The lattice parameter b and volume per atom of crystals of space group P2/m that contain tin

Calculations with PET-OMAD-S in UPET 0.3.1 gave the lattice parameter b and volume per atom shown here for 9 crystals of space group P2/m that contain tin. The mean atomic mass is listed for reference. It was not computed. It is fixed by the formula.

```
crystal,b (Å),mean atomic mass (u),volume per atom (Å³)
SiGeSn2,4.23,85,27.617
Sn4Te2SeS,4.30,105,27.857
GeSn3,4.47,107,31.660
Cu3PtSn4,4.14,108,18.775
MgSnPb4Se6,4.20,120,26.732
Ag3PtSn4,4.26,124,21.824
Zn3Pt4Sn3,4.44,133,18.055
CuAu3Sn4,4.28,141,21.456
Au3PtSn4,4.27,158,21.725
```

In this set, GeSn3 has the largest lattice parameter b: 4.47 Å. Cu3PtSn4 lies at the other end, with 4.14 Å. In this table, knowing the volume per atom of a crystal tells you little about its lattice parameter b. The two are not clearly linked. The values Cu3PtSn4 4.14 Å, Ag3PtSn4 4.26 Å, Au3PtSn4 4.27 Å form a clean series. Only one element changes, from group member to group member. The lattice parameter b goes up at every step.